The table below lists density of states near the Fermi level and work function for 10 films with (110) faces, all calculated with PBEsol in VASP. For the structures, we relied on a prior relaxation with PBE.

```
crystal,crystal structure,film,DOS within 0.2 eV of the Fermi level (states/eV per atom),work function (eV)
LiInO(110),P4/mmm,6.4 Å,0.18,3.907
NiSi2(110),fluorite,9.6 Å,0.34,4.831
AlRh(110),CsCl type,6.4 Å,0.48,4.852
HfN(110),rock salt,12.8 Å,0.49,3.797
InSn(110),P4/mmm,11.7 Å,0.52,4.069
WMo(110),–,"9 Å, W at the surface",0.78,4.955
VAl(110),P4/mmm,3.8 Å,0.80,4.376
ScRu(110),–,"9 Å, Sc at the surface",0.95,4.065
AlRu(110),CsCl type,6.4 Å,0.95,4.796
Nb3Fe2(110),–,"12 Å, Fe at the surface",1.46,4.113
```

The density of states near the Fermi level runs from 0.18 states/eV per atom for LiInO(110) up to 1.46 states/eV per atom for Nb3Fe2(110). There is no obvious pattern linking the work function to the density of states near the Fermi level in these results. With work functions of 4.831 eV and 4.796 eV, NiSi2(110) and AlRu(110) are almost alike in this respect, yet their densities of states near the Fermi level differ clearly (0.34 states/eV per atom and 0.95 states/eV per atom).